This record gives calculated formation energy, density and mean nearest-neighbour distance for 10 crystals that contain aluminium. The calculations were run in CP2K with PBEsol.

```
crystal,structure,formation energy (eV/atom),density (g/cm³),mean nearest-neighbour distance (Å)
Al2GaIn3Sb6,C2,-0.0808,5.097,2.73
Al5GaSb6,P3m1,-0.1144,4.308,2.69
TiTaAl2,Pmmm,-0.3171,7.260,2.80
LuAl3,P6_3/mmc,-0.4008,5.821,2.84
Nb2AlC,P6_3/mmc,-0.5946,6.485,2.34
ScAlN2,P3m1,-1.6012,3.365,1.95
AlBiO3,I4/mcm,-2.0273,8.588,2.03
AlInO3,R3c,-2.2986,6.079,1.95
CdAl2O4,R3m,-2.4409,4.939,1.92
LaAlO3,P3m1,-2.7489,5.366,2.06
```

A larger mean nearest-neighbour distance mostly went together with a higher formation energy. The trend did not hold for LaAlO3 compared with ScAlN2. Although LaAlO3 had the larger mean nearest-neighbour distance (2.06 Å versus 1.95 Å), its formation energy (-2.7489 eV/atom) was lower than that of ScAlN2 (-1.6012 eV/atom). Of all entries, LuAl3 had the largest mean nearest-neighbour distance (2.84 Å) and CdAl2O4 the smallest (1.92 Å).